**Calculated effective hole mass and band gap of crystals that contain aluminium**

Using SIESTA 5.4.2 with AM05, we computed the effective hole mass and band gap of 13 crystals that contain aluminium, and the table reports the results. The crystal structures had been relaxed with r2SCAN before these calculations.

```
crystal            hole mass (mₑ)  band gap (eV)
GaAlAs2 (Pmc2_1)            0.195            1.2
AlGa4P5 (R3m)               0.228            1.6
NbAlSn2O6 (Amm2)            0.508            1.4
Al4GaAsP4 (R3m)             0.315            1.4
La2AlBiO6 (P-6m2)           1.061            2.4
AlInAg2Te4 (I-4)            0.198            0.7
AlGaIn3P5 (Imm2)            0.203            1.2
SrTiAl2O6 (R32)             1.292            1.9
GaAlSb2 (Pmc2_1)            0.113            0.6
ScAlGaInAs4 (Pm)            0.143            0.7
YScAlN3 (Imm2)              0.377            0.4
GaAlP2 (Pmc2_1)             0.347            1.4
AlGaB2N4 (R3m)              0.645            2.6
```

In general, the effective hole mass is larger where the band gap is larger, with some exceptions. Compared with YScAlN3, GaAlAs2 has a larger band gap (1.2 eV versus 0.4 eV) but an effective hole mass that is smaller (0.195 mₑ versus 0.377 mₑ), contrary to the general tendency.

In the series GaAlP2 1.4 eV, GaAlAs2 1.2 eV, GaAlSb2 0.6 eV, only one element changes, moving down a group of the periodic table, and the band gap falls at each step. The values of the band gap span a range between YScAlN3, at 0.4 eV, and AlGaB2N4, at 2.6 eV. The 3 crystals that contain oxygen have a mean band gap of 1.9 eV, the others one of 1.2 eV.

These results do not indicate whether the crystals can all be made. Some of them have so far existed only on paper.